Maximum atomic spin moment and band gap on the k-point mesh of crystals that contain sodium

For 11 crystals that contain sodium, the maximum atomic spin moment and band gap on the k-point mesh were calculated with r2SCAN in VASP. The results are listed in the table below. Structural relaxation preceded the calculations and was done with PBE+U. Gaps under 0.1 eV are given as zero.

| crystal | structure | max. spin moment of an atom (μB) | gap on the k-point mesh (eV) |
|---|---|---|---|
| Na2VCuF6 | P2_1/c | 1.87 | 1.27 |
| Na11Li3Co2O9 | P3 | 2.58 | 0.64 |
| NaCr4AgO8 | Pmmn | 2.73 | 0.00 |
| Na2ScCoF7 | C2/m | 2.75 | 1.76 |
| KNa3MnO4 | P-1 | 2.82 | 0.96 |
| NaV2Cr3O8 | Cm | 2.86 | 0.00 |
| Na2Mn3O7 | P-1 | 2.92 | 1.82 |
| Na3Fe2SbO6 | C2/m | 3.64 | 0.53 |
| BaNa2Fe4F12 | Cm | 3.69 | 1.05 |
| NaCaMnF6 | C2/c | 3.74 | 0.90 |
| NaFeMo2O8 | C2/c | 4.17 | 1.77 |

Here the band gap on the k-point mesh and the maximum atomic spin moment do not vary together in any recognizable way. The maximum atomic spin moment is largest for NaFeMo2O8 (4.17 μB) and smallest for Na2VCuF6 (1.87 μB).